### Crystals that contain oxygen and their calculated density and mean nearest-neighbour distance

Listed below are the calculated density and mean nearest-neighbour distance of 17 crystals that contain oxygen. The calculations were done with PET-MAD-S 1.6 in UPET. The mean atomic mass in the table is not a result of the calculations. It follows directly from the chemical formula.

```
crystal            mean atomic mass (u)  density (g/cm³)  mean nearest-neighbour distance (Å)
Sr2VAlO6 (Fm-3m)                     35            5.306                                2.047
TaNbP2O10 (Pm)                       35            4.801                                1.652
MoTeO6 (I4/m)                        40            5.089                                1.891
NbWO4 (Cmmm)                         57            8.303                                1.987
CaCuO2 (P4/mmm)                      34            4.852                                2.057
ZrHf2TiO8 (P-4m2)                    52            7.939                                2.017
ZrTiSn2O6 (P4mm)                     47            5.691                                1.994
TaNbO5 (P2_1/m)                      51            6.046                                1.877
V2O3 (R-3m)                          30            2.707                                1.762
ScGaO3 (R3)                          33            4.888                                1.975
Ga2O3 (C2/m)                         37            5.926                                1.862
MoO3 (P4/nmm)                        36            4.205                                1.794
HfWO4 (Cmmm)                         71            9.880                                2.018
Sr4RhSbO8 (C2/m)                     50            5.832                                2.126
Al2O3 (R-3)                          20            3.787                                1.847
ScGa3O6 (Cm)                         35            5.221                                1.875
Cs2CdSe2O6 (R-3m)                    57            5.098                                2.036
```

Looking down the table, one sees that the mean atomic mass mostly follows the density: crystals with a higher density usually have a higher mean atomic mass. The trend does not hold for Ga2O3 and Cs2CdSe2O6. Although Ga2O3 has the higher density of the two (5.926 g/cm³ against 5.098 g/cm³), its mean atomic mass is lower than that of Cs2CdSe2O6 (37 u against 57 u). Cs2CdSe2O6 is less dense than Ga2O3 despite its heavier atoms. The reason is the volume per atom, 18.721 Å³ compared with 10.505 Å³, and because density is mean atomic mass divided by this volume, nothing else is needed to explain it. Here, too, the tendency does not hold for Sr2VAlO6 compared with MoTeO6. With 5.306 g/cm³, Sr2VAlO6 has the higher density of the two (against 5.089 g/cm³ for MoTeO6), but its mean atomic mass, 35 u, is lower than that of MoTeO6, 40 u. Its heavier atoms would make MoTeO6 denser, but its volume per atom of 13.034 Å³, against 10.928 Å³ for Sr2VAlO6, more than offsets this. Density is mean atomic mass divided by volume per atom, which explains the result completely. The highest density in the table belongs to HfWO4, with 9.880 g/cm³, and the lowest density to V2O3, with 2.707 g/cm³.